For 6 crystals that contain oxygen, the band gap and effective hole mass given below were calculated with PBE+rVV10L using VASP 6.6.1. The crystal structures were relaxed beforehand with PBE+D3(BJ). The column for mean atomic mass reflects the formula alone, not the calculations.

```
crystal          band gap (eV)  hole mass (mₑ)  mean atomic mass (u)
AsPO4 (Pnma)             4.629           3.099                    28
ZnSnO2 (P2_1/m)          0.893           1.370                    54
LiPO2 (P3m1)             1.503           0.509                    17
Se5O (C2)                0.559           0.451                    68
LiAsO2 (P3m1)            1.759           0.447                    28
LiBiO2 (P-6m2)           1.176           0.240                    62
```

The mean atomic mass broadly runs against the band gap: crystals whose band gap is larger mostly have a lower mean atomic mass. AsPO4 departs from this: its band gap is larger than that of LiPO2 (4.629 eV against 1.503 eV), yet its mean atomic mass is higher (28 u against 17 u). The largest band gap, 4.629 eV, belongs to AsPO4, the smallest, 0.559 eV, to Se5O.